Substitution energy, distance to the site's neighbours, change in volume per atom and maximum gap near the Fermi level of chlorine-doped crystals

For 8 chlorine-doped crystals, the table gives the substitution energy, distance to the site's neighbours, change in volume per atom and maximum gap near the Fermi level as calculated in Quantum ESPRESSO 7.5 at the PBE level.

| crystal | crystal structure | defect | substitution energy (eV) | mean distance to neighbours (Å) | change in volume (%) | max. gap near the Fermi level (eV) |
|---|---|---|---|---|---|---|
| CaF2 | fluorite | Cl-doped, cell of 24 atoms | 3.5 | 2.58 | 6.0 | 6.481 |
| SnS2 | Fd-3m | Cl-doped, cell of 24 atoms | -0.5 | 2.81 | 1.1 | 1.094 |
| ZrO2 | P2_1/c | Cl-doped, cell of 24 atoms | 5.1 | 2.59 | 3.8 | 3.675 |
| ZrCd2O4 | spinel | Cl-doped, cell of 28 atoms | 2.2 | 2.72 | 5.9 | 1.688 |
| La2O3 | P-3m1 | Cl-doped, cell of 30 atoms | 4.6 | 2.76 | 3.9 | 3.586 |
| MgCdTe2 | P3m1 | Cl-doped, cell of 36 atoms | 0.2 | 3.04 | 0.6 | 1.119 |
| LiScS2 | R-3m | Cl-doped, cell of 28 atoms | 0.1 | 2.78 | -0.2 | 1.690 |
| PbS | rock salt | Cl-doped, cell of 32 atoms | -0.2 | 3.14 | 0.8 | 0.305 |

Cl-doped CaF2 has the largest change in volume per atom in the table, 6.0 %, and Cl-doped LiScS2 has the smallest change in volume per atom, -0.2 %. Compared pair by pair, the crystal whose change in volume per atom is larger usually has the smaller distance to the site's neighbours. Cl-doped PbS and Cl-doped LiScS2 run counter to this tendency. The change in volume per atom of Cl-doped PbS (0.8 %) exceeds that of Cl-doped LiScS2 (-0.2 %), whereas the distance to the site's neighbours of Cl-doped PbS (3.14 Å) is larger than that of Cl-doped LiScS2 (2.78 Å). Averaged over the 3 crystals that contain sulfur, the change in volume per atom is 0.6 %. For the rest it is 4.0 %.

The defects carry no charge. Atoms removed or added are exchanged with the pure elements.